# Crystals of space group P1 compared by lattice parameter b and lattice parameter a

Below are 12 crystals of space group P1. Their lattice parameter b and lattice parameter a were calculated using CHGNet 0.3.0 as implemented in the chgnet package.

| crystal | b (Å) | a (Å) |
|---|---|---|
| Hf3WO8 | 5.14 | 5.195 |
| Zr2HfTiO8 | 5.15 | 5.121 |
| Zr3WO8 | 5.22 | 5.248 |
| TaV3O10 | 5.43 | 4.816 |
| NbVZnCdO7 | 5.46 | 5.398 |
| Ta3VO10 | 5.54 | 4.903 |
| Zr2N2O | 5.56 | 5.559 |
| Sc2AlIn3N6 | 6.05 | 6.038 |
| ZnCu2SnTe3S | 6.08 | 5.961 |
| Zr3HfS8 | 6.56 | 6.114 |
| Pt8SeS7 | 6.57 | 6.538 |
| Al5GaSb2As4 | 7.21 | 7.207 |

On the whole, the lattice parameter b is larger where the lattice parameter a is larger. One exception is Hf3WO8, whose lattice parameter a of 5.195 Å is larger than the 4.816 Å of TaV3O10, whilst its lattice parameter b, 5.14 Å, is smaller than 5.43 Å. The largest lattice parameter a belongs to Al5GaSb2As4 (7.207 Å), the smallest lattice parameter a to TaV3O10 (4.816 Å). Of the crystals listed, 7 contain oxygen. Their mean lattice parameter a is 5.177 Å, compared with 6.372 Å for the rest.

Calculations of this kind do not show whether all of these crystals can be made, and some exist only on paper.